Calculations with PBE in VASP 6.6.1 gave the formation energy and maximum atomic spin moment of 8 crystals of three elements, which are collected in this table.

| crystal | formation energy (eV/atom) | max. spin moment of an atom (μB) |
|---|---|---|
| La4FeSb9 (C2/m) | -0.71 | 2.61 |
| SrFe5P3 (Cmcm) | -0.57 | 2.36 |
| LuMnC2 (Pnma) | -0.08 | 0.00 |
| Co4SnSb12 (Im-3) | -0.12 | 0.00 |
| LaCoP (P2_13) | -1.01 | 0.00 |
| La2Fe15Co2 (R-3m) | 0.07 | 2.50 |
| Al3Ni12Hg (P4/mmm) | -0.27 | 0.32 |
| Mn3Fe3C (Fd-3m) | 0.11 | 2.33 |

The maximum atomic spin moment and the formation energy appeared unrelated across the table. Similar maximum atomic spin moments did not mean similar formation energies. SrFe5P3 and Mn3Fe3C had maximum atomic spin moments of 2.36 μB and 2.33 μB but formation energies of -0.57 eV/atom and 0.11 eV/atom. A mean maximum atomic spin moment of 2.45 μB was found for the 4 crystals that contain iron, compared with 0.08 μB for the remaining ones.